# A table of distance to the site's neighbours and change in volume per atom for arsenic-doped crystals

Here we look at 8 arsenic-doped crystals. For each of them the table gives the distance to the site's neighbours and change in volume per atom, calculated with SevenNet-l3i5 in SevenNet.

```
crystal     crystal structure                      defect  mean distance to neighbours (Å)  change in volume (%)
AuSb2                    Pa-3  As-doped, cell of 24 atoms                            2.690                  -1.3
KMgSb                  P6_3mc  As-doped, cell of 24 atoms                            2.633                  -2.0
ZnHg4Te5                  R3m  As-doped, cell of 30 atoms                            2.613                  -1.6
Cr4InCuSe8              F-43m  As-doped, cell of 28 atoms                            2.491                   0.0
Ba3Ti2TaO9              P-3m1  As-doped, cell of 30 atoms                            2.311                   6.7
Mg2Zn3O5                  R3m  As-doped, cell of 40 atoms                            2.292                   3.6
TaSi4C5                   R3m  As-doped, cell of 40 atoms                            2.277                   3.1
Ca2NiN2                I4/mmm  As-doped, cell of 30 atoms                            2.137                   4.8
```

If we compare the distance to the site's neighbours with the change in volume per atom, we see a general tendency for a larger distance to the site's neighbours to come with a smaller change in volume per atom. We should not read too much into this tendency. For As-doped Ba3Ti2TaO9 the distance to the site's neighbours is 2.311 Å and for As-doped TaSi4C5 it is 2.277 Å, so As-doped Ba3Ti2TaO9 has the larger distance to the site's neighbours. Its change in volume per atom, however, is larger, at 6.7 % against 3.1 %.